## Computed lattice parameter a and lattice parameter b for crystals of space group P2/m that contain carbon

The following table holds lattice parameter a and lattice parameter b of 6 crystals of space group P2/m that contain carbon, as computed with PBE in SIESTA.

```
crystal     a (Å)  b (Å)
Hf3Ti3CN5  5.4236  3.152
Ta6CN5     5.4370  3.148
Hf3Mo3CN5  5.4670  3.161
Hf3Nb3CN5  5.5516  3.184
Zr3Hf3CN5  5.6450  3.249
ZrHf2C3    5.7262  3.306
```

The table shows the lattice parameter a mostly following the lattice parameter b: larger lattice parameter b, larger lattice parameter a. Compare Hf3Ti3CN5 with Ta6CN5: the lattice parameter b of Hf3Ti3CN5 is larger (3.152 Å against 3.148 Å), and still its lattice parameter a is smaller, at 5.4236 Å against 5.4370 Å. Among these crystals, ZrHf2C3 shows the largest lattice parameter a (5.7262 Å), while Hf3Ti3CN5 shows the smallest (5.4236 Å).

These results do not settle whether all the crystals can be made. A few of them exist only on paper.